Each row holds one of 10 point defects in crystals that contain silicon. The columns give density of states near the Fermi level and change in volume per atom. The values come from calculations with PBE in Quantum ESPRESSO.

| crystal | crystal structure | defect | DOS within 0.4 eV of the Fermi level (states/eV per atom) | change in volume (%) |
|---|---|---|---|---|
| WSiGe | Cm | 11.1% Bi | 0.24 | 3.2 |
| TiNiSi2 | Pmn2_1 | 25% Hf | 0.39 | 2.5 |
| NiSi2 | fluorite | Ge-doped, cell of 24 atoms | 0.29 | 1.2 |
| WSi2 | I4/mmm | Ge-doped, cell of 27 atoms | 0.15 | 0.7 |
| Ni3PtSi4 | R3 | 25% Al | 0.31 | 0.4 |
| TaSiC2 | P3m1 | Nb-doped, +1.5% biaxial strain in the (0001) plane, cell of 32 atoms | 0.24 | 0.0 |
| LaFeSi | P4/nmm | Ni-doped, cell of 24 atoms | 0.79 | -0.1 |
| ZrTiSi4 | F222 | 25% Hf | 0.35 | -0.4 |
| SiGe2Sn | R3m | Al-doped, +3% biaxial strain in the (0001) plane, cell of 28 atoms | 0.15 | -0.6 |
| LaSi | Cmcm | 25% Zr | 0.70 | -7.2 |

The change in volume per atom does not follow the density of states near the Fermi level in any clear way here.